Below are 8 films that contain nickel. We calculated their work function and density of states near the Fermi level with RPBE, using SIESTA. The structures used here come from an earlier relaxation with PBEsol, which is another method.

| crystal | crystal structure | film | work function (eV) | DOS within 0.2 eV of the Fermi level (states/eV per atom) |
|---|---|---|---|---|
| CoNi2Si6(001) | Immm | 17.0 Å | 4.580 | 0.2 |
| NiIrSi2(110) | Pmm2 | 8.9 Å | 4.701 | 0.3 |
| NiSi2(111) | fluorite | 9.3 Å | 4.344 | 0.3 |
| GaNi2Bi(010) | Pmc2_1 | 18.0 Å | 3.854 | 0.4 |
| NiPtSiGe(100) | Pmn2_1 | 5.2 Å | 4.240 | 0.5 |
| Al4Ni3(001) | C2/m | 12.4 Å | 4.227 | 0.5 |
| CoNiSi2(010) | Pmn2_1 | 5.2 Å | 4.674 | 1.0 |
| Ni3Si(111) | Cu3Au type | 6.0 Å | 4.638 | 1.0 |

Knowing the density of states near the Fermi level of a crystal in this table does not help you guess its work function.